Crystals that contain oxygen and their effective electron mass and minimum optical phonon frequency

We ran PBEsol calculations in the unnamed code for 12 crystals that contain oxygen. The table shows the resulting effective electron mass and minimum optical phonon frequency.

\begin{tabular}{lrrr}
\hline
crystal & structure & electron mass (mₑ) & min. optical phonon at Γ (cm⁻¹) \\
\hline
CaZrAl2O6 & R32 & 1.698 & -197.0 \\
ZrAl2PbO6 & R32 & 1.314 & -230.8 \\
BaTiAl2O6 & R32 & 1.034 & -322.3 \\
Cu2O & Pn-3m & 0.954 & 67.8 \\
Cs2BiSbO4 & C2 & 0.880 & 39.9 \\
Ag2BiSbO4 & C2 & 0.754 & 27.1 \\
BaTi2PbO6 & Pmm2 & 0.749 & -39.9 \\
K2BiSbO4 & C2 & 0.632 & 61.6 \\
BaHfAl2O6 & R32 & 0.541 & -238.5 \\
K2TaNbO6 & Cm & 0.496 & 78.0 \\
Na2BiSbO4 & C2 & 0.385 & 70.6 \\
MgCdO2 & P4/nmm & 0.222 & 80.1 \\
\hline
\end{tabular}

Crystals with a higher minimum optical phonon frequency tend to have a smaller effective electron mass. Not all crystals follow it. Cu2O has a higher minimum optical phonon frequency than BaHfAl2O6, 67.8 cm⁻¹ versus −238.5 cm⁻¹. Its effective electron mass, however, is larger: 0.954 mₑ versus 0.541 mₑ. Take the 4 crystals that contain aluminium. On average, their minimum optical phonon frequency is −247.2 cm⁻¹. The other crystals average 48.1 cm⁻¹. The minimum optical phonon frequency is highest for MgCdO2 (80.1 cm⁻¹) and lowest for BaTiAl2O6 (−322.3 cm⁻¹). Look at the sign of each phonon frequency. The program prints an imaginary frequency as a negative value. Such a value shows that the structure is not stable in this form.